Formation energy, Poisson's ratio, bulk modulus and estimated Vickers hardness of crystals of space group Pm that contain phosphorus: calculated values

Listed below are the formation energy, Poisson's ratio, bulk modulus and estimated Vickers hardness of 11 crystals of space group Pm that contain phosphorus. All values were calculated at the PET-OMat-S level, with UPET used throughout.

```
crystal	formation energy (eV/atom)	Poisson's ratio	bulk modulus (GPa)	estimated Vickers hardness (GPa)
In4Sb2AsP	-0.13	0.274	43.7	3.5
Al3In5Sb6P2	-0.15	0.275	44.8	3.6
AlIn7Sb2P6	-0.19	0.277	51.8	4.1
Al2Ga2Sb2AsP	-0.24	0.252	54.5	4.9
Al6Sb4AsP	-0.24	0.264	55.2	4.7
Ga3In3SbAsP4	-0.23	0.262	57.6	4.9
Ga3In3SbP5	-0.24	0.261	59.0	5.1
In2B2AsP3	0.22	0.314	63.2	4.1
AlGaPN	-0.46	0.265	101.7	8.5
Al3GaP2N2	-0.71	0.262	117.2	10.0
Al4PN3	-1.02	0.251	145.1	13.1
```

The formation energy and the estimated Vickers hardness are found to change in opposite directions in most cases. Not every pair fits. For Ga3In3SbAsP4 the formation energy is -0.23 eV/atom and the estimated Vickers hardness is 4.9 GPa. For Al6Sb4AsP they are -0.24 eV/atom and 4.7 GPa. The estimated Vickers hardness of Ga3In3SbAsP4 is higher, although its formation energy is higher. The estimated Vickers hardness ranges from 3.5 GPa for In4Sb2AsP to 13.1 GPa for Al4PN3.